Calculated density, minimum optical phonon frequency, formation energy and maximum zone-centre phonon frequency without LO shift for crystals that contain boron

We ran PET-MAD-S 1.6 calculations in UPET for 12 crystals that contain boron, and the table shows the resulting density, minimum optical phonon frequency, formation energy and maximum zone-centre phonon frequency without LO shift.

| crystal | density (g/cm³) | min. optical phonon at Γ (cm⁻¹) | formation energy (eV/atom) | max. phonon at Γ, no LO shift (cm⁻¹) |
|---|---|---|---|---|
| Li4BN2Cl (P4/mmm) | 1.23 | 167 | −1.026 | 1711 |
| ScZn3B (Pm-3m) | 5.77 | −172 | 0.142 | 507 |
| Al2InBP4 (R3m) | 3.22 | 59 | −0.322 | 713 |
| AlBN2 (R3m) | 3.35 | 320 | −1.114 | 1048 |
| WMoSiB (P3m1) | 10.17 | 183 | −0.141 | 684 |
| Ga2BP3 (Imm2) | 3.96 | 115 | −0.379 | 673 |
| W4BS (I-4m2) | 15.22 | −97 | 0.427 | 624 |
| CaBPF10 (P-62m) | 2.91 | −54 | −3.284 | 1108 |
| In5B3N8 (Cmm2) | 6.62 | −299 | −0.047 | 895 |
| TaNbB2 (P-6m2) | 8.36 | 184 | −0.157 | 586 |
| InBSb2 (P-4m2) | 6.00 | 72 | 0.287 | 509 |
| InB3P4 (P-43m) | 3.78 | 143 | −0.021 | 668 |

Looking at formation energy and density side by side, most crystals with a higher formation energy also show a higher density. One exception is ScZn3B. Its formation energy is higher than that of WMoSiB (0.142 eV/atom against −0.141 eV/atom), yet its density is lower (5.77 g/cm³ against 10.17 g/cm³). Of the crystals in the table, 4 contain phosphorus. Their mean density is 3.47 g/cm³, while the rest average 7.09 g/cm³. At the upper end of the density range is W4BS, with 15.22 g/cm³. At the lower end is Li4BN2Cl, with 1.23 g/cm³.

In the phonon table below, a negative frequency stands for an imaginary one. An imaginary frequency means the structure is not stable in this form.